Work function and mean nearest-neighbour distance across films that contain gold

The table lists work function and mean nearest-neighbour distance for 13 films that contain gold. All values were calculated with PBEsol in VASP 6.6.1.

```
crystal           crystal structure                     film  work function (eV)  mean nearest-neighbour distance (Å)
MnAu4(110)                     I4/m                    9.1 Å                 5.0                                 2.74
InAu3(100)                     Pmmn                    9.4 Å                 4.9                                 2.90
Au3Pd(111)                        –   9 Å, Au at the surface                 5.4                                 2.82
Ni2Cu5Au3(110)                    –  10 Å, Ni at the surface                 4.8                                 2.52
AlGaAu(110)            half-Heusler                    6.4 Å                 4.6                                 2.61
AuPt(11-20)                 WC type                    5.6 Å                 5.3                                 2.61
AuSn4(001)                     Ccce                   13.0 Å                 4.3                                 2.78
Co3Au(111)               Cu3Au type                    4.2 Å                 5.2                                 2.41
AuSn(10-10)                       –   8 Å, Sn at the surface                 4.2                                 2.78
Al5Cu4Au(010)                    Cm                    8.2 Å                 4.8                                 2.48
CuAu(110)                         –  10 Å, Au at the surface                 4.9                                 2.64
InNi2AuBi(11-20)               P3m1                    8.7 Å                 4.5                                 2.59
InAg2Au(11-20)                 P3m1                    9.0 Å                 4.3                                 2.78
```

Knowing the work function of a crystal here says little about its mean nearest-neighbour distance. At the top of the mean nearest-neighbour distance range is InAu3(100), with 2.90 Å. At the bottom is Co3Au(111), with 2.41 Å.